Summary of density, band gap and formation energy for crystals that contain oxygen

Using SIESTA with optB88-vdW, we calculated the density, band gap and formation energy of 11 crystals that contain oxygen. The table summarizes the values. Unlike the other columns, the mean atomic mass comes from the formula alone, not from the calculations.

| crystal | structure | mean atomic mass (u) | density (g/cm³) | band gap (eV) | formation energy (eV/atom) |
|---|---|---|---|---|---|
| HfSiO4 | I4_1/amd | 45 | 6.83 | 5.2 | -3.43 |
| BaSn2PbO6 | Amm2 | 68 | 7.66 | 0.2 | -2.07 |
| TiZnO3 | R3c | 32 | 5.08 | 2.9 | -2.75 |
| Ta2CdO6 | C2/m | 63 | 7.82 | 3.7 | -2.90 |
| ZnGeO3 | R-3 | 37 | 5.98 | 2.0 | -1.72 |
| SrO | zinc blende | 52 | 3.93 | 2.5 | -3.00 |
| CdO | rock salt | 64 | 7.91 | 0.0 | -1.35 |
| Ta2Sn2Pb4O13 | Imm2 | 78 | 8.69 | 1.4 | -2.14 |
| Ti2SnPb3O9 | P4/mmm | 65 | 8.28 | 1.9 | -2.27 |
| SrO | rock salt | 52 | 4.96 | 3.3 | -3.25 |
| Sr2NbSnO6 | I4/m | 48 | 5.63 | 0.0 | -2.86 |

The formation energy and the band gap mostly move in opposite directions. A crystal with a higher formation energy usually has a smaller band gap. Comparing ZnGeO3 with Sr2NbSnO6 shows an exception. The formation energy of ZnGeO3 is higher (-1.72 eV/atom against -2.86 eV/atom), while its band gap is larger (2.0 eV against 0.0 eV). Ta2CdO6 and Sr2NbSnO6 have nearly the same formation energy (-2.90 eV/atom and -2.86 eV/atom), yet their values of band gap differ clearly: 3.7 eV and 0.0 eV. Averaged over the 3 crystals that contain strontium, the formation energy is -3.04 eV/atom, compared with -2.33 eV/atom for the rest.